Band gap, formation energy and mean nearest-neighbour distance of crystals that contain oxygen

Listed: band gap, formation energy and mean nearest-neighbour distance of 9 crystals that contain oxygen, computed with PBE+D3 in CP2K 2026.2. No calculation was needed for the mean atomic mass, which follows directly from the formula.

| crystal | band gap (eV) | formation energy (eV/atom) | mean atomic mass (u) | mean nearest-neighbour distance (Å) |
|---|---|---|---|---|
| Ag2O (antifluorite) | 0.000 | 0.17 | 77 | 2.4763 |
| BaCa3O (Pm-3m) | 0.000 | -0.81 | 55 | 2.8742 |
| CuSn3O4 (Pmm2) | 0.000 | -0.98 | 60 | 2.1001 |
| ZnSn2O3 (P2_1/m) | 0.805 | -1.12 | 58 | 2.1276 |
| LiBiO3 (R-3) | 1.044 | -1.20 | 53 | 2.1124 |
| GeO2 (P4_2/nmc) | 2.143 | -1.42 | 35 | 1.7973 |
| SnO2 (Pa-3) | 0.323 | -1.45 | 50 | 2.1218 |
| LuGaIn2O6 (R3) | 1.876 | -2.11 | 57 | 2.0766 |
| SrO (P6_3/mmc) | 2.636 | -2.72 | 52 | 2.4712 |

A tendency is seen: as the band gap rises, the formation energy mostly falls. The trend is not followed by LiBiO3 and SnO2. The band gap of LiBiO3 is larger (1.044 eV, against 0.323 eV for SnO2), while the formation energy of LiBiO3, at -1.20 eV/atom, is higher than the -1.45 eV/atom of SnO2. At 0.17 eV/atom, the formation energy of Ag2O is the highest in the table. The lowest is that of SrO, at -2.72 eV/atom.